## Band gaps of crystals that contain tin

Below are band gaps for 10 crystals that contain tin. They come from calculations with LDA, carried out in VASP 6.6.1. Structural relaxation was done beforehand with r2SCAN. The mean atomic mass column comes from the formulas, not from the calculations.

| crystal | band gap (eV) | mean atomic mass (u) |
|---|---|---|
| CoNiAu2Sn4 (P2/m) | 0.00 | 123.30 |
| Si5Ge2Sn (Cm) | 0.29 | 50.55 |
| TiMo2SnS8 (C2/m) | 0.00 | 51.25 |
| Ca2ZrSnO6 (I4/m) | 4.13 | 38.61 |
| SnSeS (Imma) | 0.30 | 76.58 |
| ZrSnPb2O6 (I4/m) | 2.23 | 72.03 |
| CoCuSn4 (P4/mmm) | 0.00 | 99.55 |
| Sr2TiSnO6 (I4/m) | 3.01 | 43.78 |
| Si5Sn3 (Cmm2) | 0.00 | 62.07 |
| AgAuSn3 (C2) | 0.00 | 132.19 |

For the 3 entries that contain oxygen, the mean band gap is 3.12 eV. The remaining entries give 0.08 eV. In most pairs of crystals, the one with the larger band gap has the lower mean atomic mass. The tendency does not hold for SnSeS and TiMo2SnS8. Although SnSeS has the larger band gap, 0.30 eV compared with 0.00 eV, its mean atomic mass of 76.58 u is higher than the 51.25 u of TiMo2SnS8. LDA usually gives band gaps that are smaller than those found by measurement.